We calculate transverse speed of sound and Poisson's ratio for 13 crystals of space group Pm that contain oxygen with PBEsol, using the unnamed code, and list them below.

| crystal | transverse speed of sound (km/s) | Poisson's ratio |
|---|---|---|
| Al2Cu2S3O | 2.961 | 0.326 |
| TaNbV2O10 | 3.097 | 0.351 |
| HfSi2GeO8 | 2.747 | 0.085 |
| Mg4ZnCdO6 | 4.172 | 0.263 |
| ZrHfTi2O8 | 2.505 | 0.276 |
| HfGeSn2O8 | 2.605 | 0.379 |
| WMoSn2O10 | 1.516 | 0.267 |
| Mg2ZnCdO4 | 2.741 | 0.365 |
| Li6AsPO8 | 3.743 | 0.260 |
| Lu3YO6 | 2.275 | 0.363 |
| Al2Cu2SO3 | 2.856 | 0.368 |
| MgZnBi4O12 | 2.516 | 0.273 |
| Bi4IBr3O4 | 1.568 | 0.269 |

No clear trend links transverse speed of sound to Poisson's ratio in this table. The Poisson's ratio of HfSi2GeO8, 0.085, differs clearly from that of Mg2ZnCdO4, 0.365, although their transverse speeds of sound are close (2.747 km/s and 2.741 km/s). The Poisson's ratio is highest for HfGeSn2O8, at 0.379, and lowest for HfSi2GeO8, at 0.085.